Using GPAW and PBE, the volume per atom, formation energy and density of states near the Fermi level were calculated for 11 crystals that contain yttrium, as listed in the table below.

```
crystal    structure  volume per atom (Å³)  formation energy (eV/atom)  DOS within 0.2 eV of the Fermi level (states/eV per atom)
Y4AlPd4Bi       P4/m                  22.3                      -0.868                                                       0.57
Y2InPb5       I4/mmm                  28.5                      -0.332                                                       0.56
KYPt2Sb2        Pmm2                  24.3                      -0.661                                                       0.34
Y2Ni3PCl         R3m                  17.6                      -0.625                                                       0.51
YAu2Si2       I4/mmm                  18.8                      -0.571                                                       0.24
YRu2P2        I4/mmm                  15.8                      -1.034                                                       0.39
YNi5          P6/mmm                  13.6                      -0.332                                                       0.99
LuYBiAs          R3m                  27.2                      -1.137                                                       0.18
YNi2P2        I4/mmm                  14.2                      -1.035                                                       0.32
Y4MgScFe2       R-3m                  23.7                       0.187                                                       1.60
YPd2B2C       I4/mmm                  12.8                      -0.514                                                       0.47
```

A higher density of states near the Fermi level tends to come with a higher formation energy in this table. Y4AlPd4Bi and YAu2Si2 go against this: Y4AlPd4Bi has a density of states near the Fermi level of 0.57 states/eV per atom and YAu2Si2 one of 0.24 states/eV per atom, but the formation energy is -0.868 eV/atom for Y4AlPd4Bi and -0.571 eV/atom for YAu2Si2, so that of Y4AlPd4Bi is lower. Averaged over the 3 crystals that contain phosphorus, the formation energy is -0.898 eV/atom. For the rest it is -0.528 eV/atom. Not every crystal here has necessarily been made. Calculations like these cannot tell which ones can be, and some exist only on paper.